For each of 11 point defects in crystals that contain sulfur, we calculated the maximum gap near the Fermi level and defect formation energy with PBEsol, using Quantum ESPRESSO, and the results are collected in the table below.

| crystal | crystal structure | defect | max. gap near the Fermi level (eV) | defect formation energy (eV) |
|---|---|---|---|---|
| Cd5HgS6 | Cm | S vacancy (site 3 of 6), cell of 23 atoms | 1.131 | 2.7 |
| ZnS | R3m | S vacancy (site 4 of 7), cell of 41 atoms | 2.023 | 2.1 |
| Zn4TeSe2S | Pm | Te-on-Se antisite (site 1 of 2), cell of 32 atoms | 0.841 | 0.7 |
| GeSb2Te3S | – | Sb-on-S antisite, sheet, cell of 28 atoms | 0.225 | 1.2 |
| Cd2HgS3 | P3m1 | S vacancy (site 2 of 6), cell of 35 atoms | 0.847 | 1.6 |
| Sn2SeS3 | Imm2 | S-on-Se antisite, cell of 24 atoms | 0.632 | −0.2 |
| Cd2TeS | P3m1 | Li interstitial, −0.75% biaxial strain in the (0001) plane, cell of 37 atoms | 0.270 | −0.4 |
| Zn2SeS | R3m | Se vacancy, cell of 27 atoms | 2.088 | 3.1 |
| ZnCd3S4 | Cm | S-on-Cd antisite (site 2 of 3), cell of 32 atoms | 0.936 | 2.8 |
| Mg2Zn2SeS3 | P3m1 | Se vacancy, cell of 31 atoms | 1.425 | 3.6 |
| ZnCu2GeS4 | I-42m | S vacancy, cell of 31 atoms | 0.485 | 2.2 |

As a rule, though not without exceptions, the crystals whose maximum gap near the Fermi level is larger also have a higher defect formation energy. Not every pair follows this pattern. Compare the S vacancy in ZnS and the S-on-Cd antisite in ZnCd3S4: the S vacancy in ZnS has the larger maximum gap near the Fermi level, 2.023 eV to 0.936 eV, and still its defect formation energy, 2.1 eV, is lower than the 2.8 eV of the S-on-Cd antisite in ZnCd3S4. Another exception is found with the Te-on-Se antisite in Zn4TeSe2S and the S vacancy in ZnCu2GeS4. The Te-on-Se antisite in Zn4TeSe2S has the larger maximum gap near the Fermi level of the two (0.841 eV against 0.485 eV), yet its defect formation energy is lower than that of the S vacancy in ZnCu2GeS4 (0.7 eV against 2.2 eV). If we separate out the 3 crystals that contain tellurium, their maximum gap near the Fermi level averages 0.445 eV, against 1.196 eV for the others. At one end of the range is the Se vacancy in Zn2SeS, whose maximum gap near the Fermi level is largest in the table at 2.088 eV, and at the other end is the Sb-on-S antisite in GeSb2Te3S, whose maximum gap near the Fermi level is smallest, at 0.225 eV. Two conventions apply to the defects: they are neutral, and their energies are for atoms exchanged with the pure elements.